### Results for point defects in crystals that contain oxygen: maximum gap near the Fermi level and maximum atomic spin moment

The table gives maximum gap near the Fermi level and maximum atomic spin moment for 9 point defects in crystals that contain oxygen, calculated with B3LYP in VASP 6.6.1. Relaxation of the structures was done first, with PBEsol.

```
crystal     crystal structure                                      defect  max. gap near the Fermi level (eV)  max. spin moment of an atom (μB)
Ba3ZrHf2O9             P4/mmm  Ba vacancy (site 1 of 2), cell of 29 atoms                               4.442                             0.059
GeC3O8                     C2                   B-doped, cell of 24 atoms                               5.249                             0.187
ScAlO3                     R3                  Zr-doped, cell of 40 atoms                               5.758                             0.312
SiO2                 I4_1/amd                  Ag-doped, cell of 30 atoms                               4.599                             0.384
Sr2AlSbO6               Fm-3m                Sb vacancy, cell of 39 atoms                               3.235                             0.563
NaNbO3                    R3c                                     16.7% N                               1.016                             0.596
TiO2                 P4_2/mnm                Ti vacancy, cell of 23 atoms                               1.740                             0.856
Sr2NiMoO6                I4/m                  In-doped, cell of 40 atoms                               2.211                             1.679
Mg2Zn3O5                 Imm2                  Fe-doped, cell of 30 atoms                               1.524                             3.534
```

Broadly, as the maximum gap near the Fermi level rises here, the maximum atomic spin moment falls. Zr-doped ScAlO3 goes against this. Its maximum gap near the Fermi level is larger than that of the Ba vacancy in Ba3ZrHf2O9 (5.758 eV against 4.442 eV), yet its maximum atomic spin moment is larger (0.312 μB against 0.059 μB).